**Table of net spin moments per atom for crystals that contain oxygen**

Calculations with HSE06 in the unnamed code gave net spin moments per atom for 10 crystals that contain oxygen. The table collects the results. The structures used here come from an earlier relaxation with PBE. The mean atomic mass is not a calculated result. It follows from the formula.

```
crystal	structure	net moment per atom (μB)	mean atomic mass (u)
Mn4O5	Cmcm	2.000	33.31
GdLuO3	Pnma	1.400	76.04
MoO2	P4_2/mnm	0.667	42.65
La2ScFeO6	P-6m2	0.500	47.46
Ba3LiRu2O9	P6_3/mmc	0.333	51.00
Cd3CuO4	C2/m	0.125	58.10
CdCuSn2O6	R3	0.100	50.94
ZnCoO2	Cm	0.000	39.08
FeAuSO	Cmme	0.000	75.22
MnCoO3	R-3	0.000	32.37
```

Compare GdLuO3 and FeAuSO. Their mean atomic mass is almost equal: 76.04 u and 75.22 u. Their net spin moment per atom is not: 1.400 μB and 0.000 μB. Across this table, knowing the mean atomic mass of a crystal says little about its net spin moment per atom.